## Calculated density of states near the Fermi level, change in volume per atom and distance to the site's neighbours for point defects in crystals that contain selenium

Here we look at 9 point defects in crystals that contain selenium. The table shows their density of states near the Fermi level, change in volume per atom and distance to the site's neighbours. We calculated these values with PBE+D3(BJ), using GPAW 26.7.0.

```
crystal,crystal structure,defect,DOS within 0.4 eV of the Fermi level (states/eV per atom),change in volume (%),mean distance to neighbours (Å)
TaSe2,CdI2 type,"12.5% P, −2.25% biaxial strain in the (0001) plane",0.4,-1.90,2.4619
TaSnSe4,P-3m1,"I-doped, cell of 24 atoms",0.4,3.78,3.0140
VMoSe3S,P3m1,"16.7% P, −1% biaxial strain in the (0001) plane",0.2,-5.19,2.2779
TaNbSeS3,P3m1,"Al-doped, cell of 24 atoms",0.6,0.25,2.4710
NbWSe2S2,P-6m2,25% N,0.3,-5.97,2.0410
Nb2SeS3,P3m1,"As-doped, cell of 24 atoms",0.7,-1.54,2.6197
Pt2TeSeS2,Pm,"Br-doped, cell of 24 atoms",0.3,1.13,2.6144
Sn2TeSeS2,P3m1,"In-doped, cell of 24 atoms",0.3,-1.60,2.6931
VBiSe4,P-6m2,"Pb-doped, cell of 24 atoms",0.6,-0.44,2.9090
```

Now compare the change in volume per atom with the distance to the site's neighbours. Crystals with a larger change in volume per atom mostly have a larger distance to the site's neighbours as well. This is a tendency, not a strict rule. The trend has exceptions, and Al-doped TaNbSeS3 and In-doped Sn2TeSeS2 are one example. Al-doped TaNbSeS3 has a larger change in volume per atom than In-doped Sn2TeSeS2 (0.25 % versus -1.60 %). Still, the distance to the site's neighbours of Al-doped TaNbSeS3 is smaller (2.4710 Å versus 2.6931 Å).